Here are 17 crystals that contain germanium with their volume per atom and birefringence. Every value was computed with LDA, and the runs were done in VASP.

<table>
<tr><th>crystal</th><th>volume per atom (Å³)</th><th>birefringence, extraordinary less ordinary index</th></tr>
<tr><td>GeS2 (I-42d)</td><td>21.97</td><td>0.09</td></tr>
<tr><td>ZrPtGe (half-Heusler)</td><td>18.93</td><td>0.00</td></tr>
<tr><td>HfPtGe (half-Heusler)</td><td>18.60</td><td>0.00</td></tr>
<tr><td>TiPtGe (half-Heusler)</td><td>16.96</td><td>0.00</td></tr>
<tr><td>GeF2 (fluorite)</td><td>12.97</td><td>0.00</td></tr>
<tr><td>GeO2 (P3_221)</td><td>12.94</td><td>0.04</td></tr>
<tr><td>GeO2 (P3_121)</td><td>12.94</td><td>0.03</td></tr>
<tr><td>ZrTiGe2O6 (I4mm)</td><td>12.66</td><td>-0.05</td></tr>
<tr><td>ZrTiGe2O6 (P4mm)</td><td>12.47</td><td>-0.08</td></tr>
<tr><td>TiGeO3 (cubic perovskite)</td><td>11.07</td><td>0.00</td></tr>
<tr><td>SiGe5N8 (I-4)</td><td>10.79</td><td>0.00</td></tr>
<tr><td>Si7GeC8 (P3m1)</td><td>10.39</td><td>0.04</td></tr>
<tr><td>TaAlGe2O8 (I-4m2)</td><td>10.29</td><td>0.17</td></tr>
<tr><td>Mg2TiGeO6 (R3)</td><td>9.72</td><td>-0.22</td></tr>
<tr><td>MgGeO3 (R-3)</td><td>9.50</td><td>-0.09</td></tr>
<tr><td>Mg2SiGeO6 (R3)</td><td>9.05</td><td>-0.07</td></tr>
<tr><td>SiGeO4 (I4_1md)</td><td>8.45</td><td>0.07</td></tr>
</table>

The birefringence does not follow the volume per atom in any obvious way here. Averaged over the 3 crystals that contain magnesium, the birefringence is -0.13. For the others it is 0.02. The birefringence spans from -0.22 for Mg2TiGeO6 up to 0.17 for TaAlGe2O8. These results don't show which of the crystals can be made in practice, and a few of them exist only on paper.